Point defects in crystals that contain nitrogen and their distance to the site's neighbours and density of states near the Fermi level

For 13 point defects in crystals that contain nitrogen, the table gives the distance to the site's neighbours and density of states near the Fermi level. The calculations used PBEsol as implemented in VASP.

\begin{tabular}{lrrrr}
\hline
crystal & crystal structure & defect & mean distance to neighbours (Å) & DOS within 0.4 eV of the Fermi level (states/eV per atom) \\
\hline
Ga3PN2 & P6\_3mc & 25\% C & 1.99 & 0.1 \\
Ga2AsN & R3m & 14.3\% S & 2.55 & 0.2 \\
HfMoN2 & P-6m2 & 11.1\% Zr & 2.28 & 0.3 \\
Zr4HfN5 & R-3m & 8.33\% Sn & 2.27 & 0.3 \\
HfTi2CN2 & Imm2 & Sn-doped, cell of 30 atoms & 2.22 & 0.3 \\
HfTiN2 & P4/mmm & Mo-doped, cell of 32 atoms & 2.19 & 0.4 \\
Ti3NbN4 & Cmmm & 12.5\% C & 2.11 & 0.4 \\
MoN & P6\_3mc & 4.17\% W & 2.15 & 0.4 \\
ZrTi4N5 & Immm & 10\% O & 2.24 & 0.4 \\
BaN2 & C2/c & 25\% Zr & 2.52 & 0.5 \\
Zr8N5 & P-4m2 & 12.5\% Sn & 2.41 & 0.5 \\
WN & WC type & 12.5\% O, +0.8\% biaxial strain in the (0001) plane & 2.31 & 0.5 \\
HfTiVN3 & P-3m1 & 16.7\% Zr & 2.20 & 0.5 \\
\hline
\end{tabular}

Across the table, the density of states near the Fermi level does not predict the distance to the site's neighbours in any clear way.